## Maximum gap near the Fermi level and maximum atomic spin moment for point defects in crystals that contain sulfur

Below you will find 13 point defects in crystals that contain sulfur, each with its maximum gap near the Fermi level and maximum atomic spin moment. These numbers were calculated, not measured: the method is PBEsol, and the program is GPAW.

| crystal | crystal structure | defect | max. gap near the Fermi level (eV) | max. spin moment of an atom (μB) |
|---|---|---|---|---|
| Li3BiS3 | R3c | 25% Pb | 2.14 | 0.107 |
| Mg3CdS4 | R3m | In-doped, −1.5% biaxial strain in the (111) plane, cell of 32 atoms | 2.10 | 0.167 |
| SiS2 | I-42d | Au-doped, cell of 24 atoms | 1.89 | 0.115 |
| Ga2TeS2 | I4_1md | Hg-doped, cell of 30 atoms | 1.85 | 0.159 |
| GaS | – | Bi-doped, sheet, cell of 36 atoms | 1.74 | 0.203 |
| Al2SeS | – | 4.17% Cd, sheet | 1.41 | 0.083 |
| W2Mo2Se3S5 | – | 11.1% I, sheet | 1.23 | 0.465 |
| Sr2SnS4 | Ama2 | 6.25% Cl | 1.06 | 0.190 |
| Zn2SeS | P-4m2 | 25% Mn | 0.93 | 4.069 |
| GeSnSeS3 | P1 | Cl-doped, cell of 36 atoms | 0.74 | 0.179 |
| FePS3 | – | P vacancy, sheet, cell of 29 atoms | 0.29 | 0.503 |
| K2MnS2 | Ibam | 25% Br | 0.26 | 3.725 |
| Cs2MnS2 | Ibam | 25% P | 0.24 | 3.737 |

- As a general tendency, the maximum gap near the Fermi level is smaller where the maximum atomic spin moment is larger.
- The trend is not followed by In-doped Mg3CdS4 and Al2SeS with 4.17% Cd. The maximum atomic spin moment of In-doped Mg3CdS4 is larger (0.167 μB, against 0.083 μB for Al2SeS with 4.17% Cd), while the maximum gap near the Fermi level of In-doped Mg3CdS4, at 2.10 eV, is larger than the 1.41 eV of Al2SeS with 4.17% Cd.
- The largest maximum atomic spin moment belongs to Zn2SeS with 25% Mn (4.069 μB), and the smallest to Al2SeS with 4.17% Cd (0.083 μB).